Computed defect formation energy, maximum shift of a host atom and outward shift of the neighbours for a set of point defects in crystals that contain arsenic

The data set covers 7 point defects in crystals that contain arsenic. For each of them the defect formation energy, maximum shift of a host atom and outward shift of the neighbours were calculated in SevenNet 0.13.0 with SevenNet-l3i5, and the results are listed in the table.

| crystal | crystal structure | defect | defect formation energy (eV) | max. shift of a host atom (Å) | mean outward shift of neighbours (Å) |
|---|---|---|---|---|---|
| Sc2Ta2GaAs | F222 | As vacancy, cell of 35 atoms | 3.440 | 0.101 | 0.0 |
| AlInAsP | Cc | Al-on-As antisite, cell of 32 atoms | 2.251 | 0.154 | 0.1 |
| In7SbAs6 | I-4m2 | As-on-In antisite (site 4 of 4), cell of 28 atoms | 1.213 | 0.182 | −0.1 |
| ZnSnSbAs | R3m | As-on-Sn antisite, cell of 28 atoms | 0.459 | 0.127 | −0.1 |
| Ga5InAsP5 | P3m1 | Ga-on-As antisite, cell of 48 atoms | 1.380 | 0.045 | 0.0 |
| Al4Ga3AsP6 | R3m | Al vacancy (site 4 of 4), cell of 41 atoms | 3.836 | 0.267 | −0.2 |
| AlBAs2 | I2_12_12_1 | B-on-As antisite (site 1 of 3), cell of 32 atoms | 1.311 | 0.365 | −0.3 |

The maximum shift of a host atom ranges from 0.045 Å for the Ga-on-As antisite in Ga5InAsP5 up to 0.365 Å for the B-on-As antisite in AlBAs2. Across the table, crystals with a larger outward shift of the neighbours tend to have a smaller maximum shift of a host atom, although the trend is not strict. One departure from this trend is the Al-on-As antisite in AlInAsP: its outward shift of the neighbours of 0.1 Å is larger than that of the As vacancy in Sc2Ta2GaAs (0.0 Å), yet its maximum shift of a host atom, 0.154 Å, is larger than the 0.101 Å of the As vacancy in Sc2Ta2GaAs. Taken together, the 3 crystals in the table that contain aluminium reach a mean maximum shift of a host atom of 0.262 Å, while the others average 0.114 Å.